Values of estimated Vickers hardness and maximum zone-centre phonon frequency without LO shift for crystals that contain antimony

Here 11 crystals that contain antimony are listed with estimated Vickers hardness and maximum zone-centre phonon frequency without LO shift. These values were calculated in CP2K with LDA. Mean atomic masses come from the chemical formula alone.

| crystal | structure | estimated Vickers hardness (GPa) | mean atomic mass (u) | max. phonon at Γ, no LO shift (cm⁻¹) |
|---|---|---|---|---|
| GaIn2Sb3 | I-4m2 | 3.7 | 111 | 206.39 |
| GaSb | wurtzite | 5.1 | 96 | 229.87 |
| GaInSbAs | Pmm2 | 4.5 | 95 | 231.24 |
| AlGaSbAs | I2_12_12_1 | 5.7 | 73 | 358.07 |
| Al2In2SbP3 | Pm | 5.1 | 62 | 380.63 |
| InSb | wurtzite | 3.3 | 118 | 182.07 |
| Ga3InSb3As | Cm | 4.8 | 96 | 248.24 |
| AlGa2InSb4 | Pm | 4.6 | 96 | 316.11 |
| AlGaIn2Sb3As | Amm2 | 4.2 | 96 | 305.57 |
| In3SbP2 | P3m1 | 4.1 | 88 | 319.62 |
| AlGa4Sb5 | Imm2 | 5.2 | 91 | 322.97 |

A higher estimated Vickers hardness mostly goes with a higher maximum zone-centre phonon frequency without LO shift. This is a tendency, not a strict rule. The tendency fails for GaSb and In3SbP2. The estimated Vickers hardness is 5.1 GPa for GaSb and 4.1 GPa for In3SbP2. The maximum zone-centre phonon frequency without LO shift is 229.87 cm⁻¹ for GaSb and 319.62 cm⁻¹ for In3SbP2, so that of GaSb is lower. The estimated Vickers hardness is highest for AlGaSbAs (5.7 GPa). It is lowest for InSb (3.3 GPa).